Minimum direct gaps across crystals of space group P6_3/mmc that contain oxygen

Calculations with r2SCAN in GPAW gave the minimum direct gaps listed here. The table holds 11 crystals of space group P6_3/mmc that contain oxygen. Mean atomic mass comes from the formula alone. No calculation is needed.

| crystal | mean atomic mass (u) | minimum direct gap (eV) |
|---|---|---|
| HfPbO3 | 87 | 3.441 |
| AlBiO3 | 57 | 1.994 |
| Ba3Nb2PbO9 | 63 | 3.245 |
| RbO | 51 | 2.854 |
| LiO | 11 | 2.826 |
| Ba3SrNb2O9 | 55 | 3.934 |
| GaCuO2 | 41 | 2.078 |
| Ba3Nb2SnO9 | 57 | 2.255 |
| AlInO3 | 38 | 3.358 |
| Ag2CO3 | 46 | 1.200 |
| TiO2 | 27 | 3.804 |

The minimum direct gap ranges from 1.200 eV for Ag2CO3 to 3.934 eV for Ba3SrNb2O9. Is minimum direct gap related to mean atomic mass in this table? Not in any clear way.